### Calculated minimum optical phonon frequency, minimum direct gap and maximum zone-centre phonon frequency without LO shift of crystals that contain zirconium

The minimum optical phonon frequency, minimum direct gap and maximum zone-centre phonon frequency without LO shift of 9 crystals that contain zirconium were calculated with r2SCAN+rVV10 in the unnamed plane-wave code and are tabulated below. Unlike the other quantities, the mean atomic mass is taken from the formula rather than calculated.

| crystal | structure | min. optical phonon at Γ (cm⁻¹) | minimum direct gap (eV) | mean atomic mass (u) | max. phonon at Γ, no LO shift (cm⁻¹) |
|---|---|---|---|---|---|
| SrCaZr2O6 | Cmmm | -110.6 | 3.899 | 40.6 | 774.89 |
| Sr2ZrTiO6 | Fm-3m | -142.6 | 2.926 | 41.0 | 862.73 |
| Ba2ZrTiO6 | P4mm | 93.5 | 2.904 | 51.0 | 765.19 |
| ZrTi2Pb3O9 | Cmmm | -183.6 | 2.466 | 63.5 | 815.48 |
| Mg2ZrTiO6 | P4/mmm | -314.5 | 1.853 | 28.4 | 916.89 |
| ZrS2 | CdI2 type | 163.6 | 1.806 | 51.8 | 328.43 |
| ZrHf2Se5S | P3m1 | 18.3 | 1.404 | 97.2 | 303.32 |
| Zr3HfSe8 | P-3m1 | 59.7 | 0.773 | 90.3 | 259.88 |
| ZrPdS4 | P2/m | -76.8 | 0.693 | 54.3 | 337.97 |

The highest minimum optical phonon frequency, 163.6 cm⁻¹, belongs to ZrS2, the lowest, -314.5 cm⁻¹, to Mg2ZrTiO6. The minimum optical phonon frequency broadly runs against the maximum zone-centre phonon frequency without LO shift: crystals whose maximum zone-centre phonon frequency without LO shift is higher mostly have a lower minimum optical phonon frequency. Ba2ZrTiO6 departs from this: its maximum zone-centre phonon frequency without LO shift is higher than that of ZrHf2Se5S (765.19 cm⁻¹ against 303.32 cm⁻¹), yet its minimum optical phonon frequency is higher (93.5 cm⁻¹ against 18.3 cm⁻¹). A second deviation occurs between ZrS2 and Zr3HfSe8, where the higher maximum zone-centre phonon frequency without LO shift belongs to ZrS2 (328.43 cm⁻¹ against 259.88 cm⁻¹) but the minimum optical phonon frequency of ZrS2, 163.6 cm⁻¹, is higher than that of Zr3HfSe8, 59.7 cm⁻¹. Crystals that contain oxygen, 5 in number, average a minimum optical phonon frequency of -131.6 cm⁻¹, the others 41.2 cm⁻¹. The maximum zone-centre phonon frequency without LO shift of SrCaZr2O6 (774.89 cm⁻¹) is close to that of Ba2ZrTiO6 (765.19 cm⁻¹), while the minimum optical phonon frequency is -110.6 cm⁻¹ and 93.5 cm⁻¹ respectively. By convention, the table gives imaginary phonon frequencies as negative numbers, and a structure showing one is unstable in this form.